Calculated Young's modulus, maximum zone-centre phonon frequency without LO shift, density and volume per atom are given for 7 crystals of space group Fmmm, using EAM as implemented in LAMMPS.

```
crystal    Young's modulus (GPa)  max. phonon at Γ, no LO shift (cm⁻¹)  density (g/cm³)  volume per atom (Å³)
Fe2Co3Ni3                 160.59                                 311.6              8.6                 11.18
Fe2Co3Pd3                 154.28                                 267.8              9.8                 12.85
AgMo4                     228.40                                 274.7             10.1                 16.13
Ti3W4                     176.16                                 279.4             12.6                 16.59
Fe2Co3Pt3                 147.48                                 257.1             14.7                 12.35
AgW4                      273.97                                 226.6             17.1                 16.42
AgW6                      302.76                                 232.4             17.7                 16.25
```

Where the maximum zone-centre phonon frequency without LO shift is higher, the density is usually lower. Compared with Fe2Co3Pd3, Ti3W4 has a higher maximum zone-centre phonon frequency without LO shift (279.4 cm⁻¹ versus 267.8 cm⁻¹) and yet a higher density (12.6 g/cm³ versus 9.8 g/cm³). With 311.6 cm⁻¹, the maximum zone-centre phonon frequency without LO shift of Fe2Co3Ni3 is the highest in the set. At the other end, AgW4 has 226.6 cm⁻¹. Replacing one element by its heavier group neighbour lowers maximum zone-centre phonon frequency without LO shift each time: Fe2Co3Ni3 311.6 cm⁻¹, Fe2Co3Pd3 267.8 cm⁻¹, Fe2Co3Pt3 257.1 cm⁻¹. Crystals that contain silver (3 in total) have a mean maximum zone-centre phonon frequency without LO shift of 244.6 cm⁻¹, against 279.0 cm⁻¹ for the others.